I've put the surface energy, minimum direct gap and electron affinity of 17 films that contain zinc into the table below. The figures come from HSE06 calculations run in VASP.

```
crystal            crystal structure    film  surface energy (J/m²)  minimum direct gap (eV)  electron affinity (eV)
Ba3ZnN2O(110)                 P4/mmm  14.4 Å                  0.337                    1.285                     1.5
Sr2ZnAsP(110)                 Cmc2_1   8.2 Å                  0.845                    1.649                     1.7
Ba2ZnAsN(010)                 P2_1/m   8.3 Å                  0.725                    1.359                     1.9
KZnP(11-20)                 P6_3/mmc   6.1 Å                  0.567                    1.779                     2.6
Sr2ZnBiP(010)                 P2_1/m   4.5 Å                  0.657                    1.679                     2.7
Sr2ZnCu2S2O2(100)             I4/mmm   7.9 Å                  0.785                    1.880                     2.9
TiZnO3(10-11)                    R-3  16.7 Å                  1.121                    4.682                     3.1
ZnP2(100)                     Pna2_1  18.4 Å                  0.529                    2.406                     3.2
Zn2BeTeSe2(11-20)               P3m1   9.9 Å                  0.374                    2.865                     3.3
MgZnSe2(110)                   I-42d   8.2 Å                  0.414                    3.357                     3.3
CdZnS2(110)                    I-42d   6.0 Å                  0.458                    3.083                     3.5
Ta2ZnO6(100)                P4_2/mnm   7.1 Å                  0.965                    4.893                     3.7
Zn3HgS4(11-20)                  P3m1   9.6 Å                  0.307                    2.679                     3.8
ZnHgS2(11-20)                    R3m   5.9 Å                  0.305                    2.509                     3.9
ZnGeO3(001)                     Pnma  10.0 Å                  1.219                    3.303                     4.9
Mg2ZnCdSe4(100)                I-42m  14.8 Å                  1.070                    1.538                     5.2
Y2ZnNiO6(11-20)                  R-3  10.9 Å                  1.128                    2.094                     5.3
```

ZnGeO3(001) has the highest surface energy in the table, at 1.219 J/m², and ZnHgS2(11-20) the lowest, at 0.305 J/m². The surface energy and the electron affinity seem to vary quite independently of each other in these crystals. The 6 crystals that contain oxygen have a mean surface energy of 0.926 J/m², compared with 0.568 J/m² for the rest.